For 7 films with (11-20) faces that contain boron, the work function, mean nearest-neighbour distance, surface energy and density of states near the Fermi level given here were calculated with PBE, using GPAW 26.7.0.

| crystal | crystal structure | film | work function (eV) | mean nearest-neighbour distance (Å) | surface energy (J/m²) | DOS within 0.2 eV of the Fermi level (states/eV per atom) |
|---|---|---|---|---|---|---|
| ZrNbSiB(11-20) | R3m | 5.1 Å | 3.9 | 2.363 | 2.320 | 0.69 |
| Nb2BP(11-20) | P6_3/mmc | 5.0 Å | 4.1 | 2.281 | 2.780 | 0.50 |
| GaBAs2(11-20) | P3m1 | 5.6 Å | 4.8 | 2.178 | 0.379 | 0.19 |
| InBP2(11-20) | P3m1 | 5.5 Å | 4.9 | 2.096 | 0.200 | 0.32 |
| MgB2(11-20) | P6/mmm | 6.2 Å | 4.3 | 1.898 | 2.331 | 0.32 |
| MoB2(11-20) | R-3m | 4.5 Å | 4.9 | 1.889 | 2.990 | 0.35 |
| MnB2(11-20) | P6/mmm | 4.5 Å | 5.6 | 1.877 | 2.450 | 0.47 |

Crystals with a larger mean nearest-neighbour distance tend, on the whole, to have a smaller work function. One departure from this pattern concerns GaBAs2(11-20) and MgB2(11-20). The mean nearest-neighbour distance of GaBAs2(11-20) is larger (2.178 Å against 1.898 Å), while its work function is larger (4.8 eV against 4.3 eV).